### Crystals that contain gallium and their density, band gap and volume per atom

Below you'll find 7 crystals that contain gallium with their density, band gap and volume per atom. These are calculated values. The method was PBEsol, run in VASP 6.6.1. The mean atomic mass is simply taken from the composition.

```
crystal	structure	density (g/cm³)	band gap (eV)	volume per atom (Å³)	mean atomic mass (u)
Sc2Ga3InN6	R3	5.3	1.90	12.99	41
Ga2InP3	P6_3mc	4.4	0.87	21.80	58
Mn3CrGa2	Amm2	8.6	0.00	11.47	59
GaIn7N8	P3m1	6.8	0.00	14.99	62
Cs2GaTlCl6	Fm-3m	4.1	2.21	30.54	75
Ga2In2As3P	R3m	5.2	0.00	24.73	78
GaAgTeS	I2_12_12_1	5.6	0.51	24.97	84
```

Band gap and density mostly move in opposite directions. Where the band gap is larger, the density is usually lower. GaAgTeS is one case that doesn't fit. Its band gap of 0.51 eV is larger than the 0.00 eV of Ga2In2As3P. Its density of 5.6 g/cm³ is higher than the 5.2 g/cm³ of Ga2In2As3P.

Calculations like these do not show whether all of these crystals can be made. Some of them exist only on paper.